Using UPET with PET-MAD-S 1.6, we calculated the estimated Vickers hardness and lattice parameter c of 10 crystals of space group P31m that contain phosphorus. The results are tabulated here.

```
crystal       estimated Vickers hardness (GPa)   c (Å)
B6P5N                                    26.34  5.1210
Al6P5N                                    8.47  6.1161
GaB5P6                                   18.96  5.4684
Al3Ga2InP6                                6.79  6.4246
Al3GaIn2P6                                6.18  6.5091
Al2Ga3InP3N3                              9.53  5.8802
AlB5P5N                                  20.12  5.3555
Al5GaP6                                   7.30  6.3541
Al6SbAs3P2                                6.02  6.6086
Al6Sb2As3P                                5.45  6.7545
```

The largest lattice parameter c in the table belongs to Al6Sb2As3P (6.7545 Å), the smallest to B6P5N (5.1210 Å). Without exception, the crystal ranked first in lattice parameter c is ranked last in estimated Vickers hardness, and so on down the list. A mean lattice parameter c of 5.3150 Å is found for the 3 crystals that contain boron. The remaining crystals average 6.3782 Å.